## Computed density of states near the Fermi level and Fermi velocity for a set of crystals that contain hafnium

For 8 crystals that contain hafnium, the density of states near the Fermi level and Fermi velocity were calculated with vdW-DF-cx in SIESTA, and the table gathers the results. The atomic positions and cell shapes were taken from PBE relaxations done beforehand. The mean atomic mass is not a calculated result. It follows directly from the chemical formula.

| crystal | structure | DOS within 0.2 eV of the Fermi level (states/eV per atom) | mean Fermi velocity (×10⁵ m/s) | mean atomic mass (u) |
|---|---|---|---|---|
| HfVAsP | Imm2 | 0.778 | 1.965 | 83.8 |
| HfVN2 | P-6m2 | 0.460 | 3.205 | 64.4 |
| HfCrCN | R3m | 0.480 | 3.214 | 64.1 |
| HfTiN2 | P-6m2 | 0.276 | 4.966 | 63.6 |
| HfMoCN | R3m | 0.390 | 5.065 | 75.1 |
| ZrHfN2 | P-6m2 | 0.263 | 6.317 | 74.4 |
| HfWCN | R3m | 0.309 | 6.404 | 97.1 |
| HfNbCN | R3m | 0.335 | 6.610 | 74.4 |

The highest density of states near the Fermi level in the table belongs to HfVAsP, at 0.778 states/eV per atom, and the lowest density of states near the Fermi level to ZrHfN2, at 0.263 states/eV per atom. In most rows, Fermi velocity and density of states near the Fermi level pull in opposite directions: a higher Fermi velocity usually comes with a lower density of states near the Fermi level.

One pair that goes against it is HfNbCN and HfTiN2. Although HfNbCN has the higher Fermi velocity, 6.610 ×10⁵ m/s compared with 4.966 ×10⁵ m/s, its density of states near the Fermi level of 0.335 states/eV per atom is higher than the 0.276 states/eV per atom of HfTiN2. Replacing one element, step by step, by the one below it in the same group lowers the density of states near the Fermi level throughout: HfCrCN 0.480 states/eV per atom, HfMoCN 0.390 states/eV per atom, HfWCN 0.309 states/eV per atom.